Values of mean nearest-neighbour distance and surface energy across films that contain zirconium

For this entry we calculated the mean nearest-neighbour distance and surface energy of 13 films that contain zirconium, using PET-OMat-S as implemented in UPET 0.3.1.

```
crystal          crystal structure    film  mean nearest-neighbour distance (Å)  surface energy (J/m²)
ZrTe(010)                     Pnma   3.8 Å                                 2.91                    0.7
Zr2Ir(101)                  I4/mcm   6.4 Å                                 2.69                    1.7
BaZrS3(100)                   Pnma  14.2 Å                                 2.60                    0.4
ZrHfSi2(010)                Pmc2_1  10.5 Å                                 2.57                    2.1
Zr2Fe(101)                  I4/mcm   6.3 Å                                 2.54                    1.6
Zr2CN(010)                    C2/m   4.9 Å                                 2.24                    3.0
ZrHf2CN2(110)                 I4mm   4.5 Å                                 2.18                    1.4
Zr3CN2(010)                   Immm   4.6 Å                                 2.18                    1.3
ZrHfWN3(010)                  Imm2   4.5 Å                                 2.16                    0.9
Zr2HfCN2(10-10)              P-3m1   8.4 Å                                 2.16                    2.5
ZrHfVN3(11-20)                P3m1   4.7 Å                                 2.05                    2.3
ZrO2(100)                 P4_2/nmc   3.6 Å                                 2.00                    0.8
ZrTiO4(001)                   P2/c   5.2 Å                                 1.91                    1.0
```

The surface energy ranges from 0.4 J/m² for BaZrS3(100) up to 3.0 J/m² for Zr2CN(010). Do not look for a trend between the surface energy and the mean nearest-neighbour distance here, because the table does not show one.